Below are density of states near the Fermi level, change in volume per atom and distance to the site's neighbours of 11 point defects in crystals that contain lead. All values were calculated in the unnamed plane-wave code with r2SCAN.

| crystal | crystal structure | defect | DOS within 0.4 eV of the Fermi level (states/eV per atom) | change in volume (%) | mean distance to neighbours (Å) |
|---|---|---|---|---|---|
| Ti4HgPbC2 | P-6m2 | Bi-doped, cell of 32 atoms | 0.482 | 0.25 | 3.10 |
| Ac2ZnPb | Heusler | La-doped, cell of 32 atoms | 0.841 | −0.69 | 3.46 |
| ZnPb | CsCl type | Cd-doped, cell of 32 atoms | 0.439 | 1.04 | 3.24 |
| Rh3Pb2S2 | R-3m | Cd-doped, cell of 28 atoms | 0.394 | −0.91 | 2.88 |
| Si5Ge5Pb2 | P3m1 | Ga-doped, cell of 36 atoms | 0.078 | −2.22 | 2.35 |
| Si4Ge4PbC | Imm2 | 5% Sb | 0.158 | 2.05 | 2.56 |
| Ag5Pb2O6 | P-31m | 5.56% N | 0.077 | −0.60 | 2.17 |
| SiGe4Sn2Pb | Pm | 25% Bi | 0.256 | 2.33 | 2.77 |
| Pt2PbO4 | P-1 | 6.25% N | 0.308 | −0.05 | 1.93 |
| GePb3C2 | P3m1 | 12.5% B | 0.171 | −0.20 | 2.37 |
| Ge11Pb | P3m1 | Al-doped, cell of 48 atoms | 0.068 | −1.74 | 2.45 |

At 0.841 states/eV per atom, the density of states near the Fermi level of La-doped Ac2ZnPb is the highest density of states near the Fermi level in the table. At 0.068 states/eV per atom, that of Al-doped Ge11Pb is the lowest density of states near the Fermi level. Crystals with a larger distance to the site's neighbours mostly have a higher density of states near the Fermi level. Al-doped Ge11Pb is an exception: its distance to the site's neighbours is larger than that of Pt2PbO4 with 6.25% N (2.45 Å against 1.93 Å), yet its density of states near the Fermi level is lower (0.068 states/eV per atom against 0.308 states/eV per atom). Mean density of states near the Fermi level: 0.146 states/eV per atom for the 5 crystals that contain germanium, 0.423 states/eV per atom for the rest.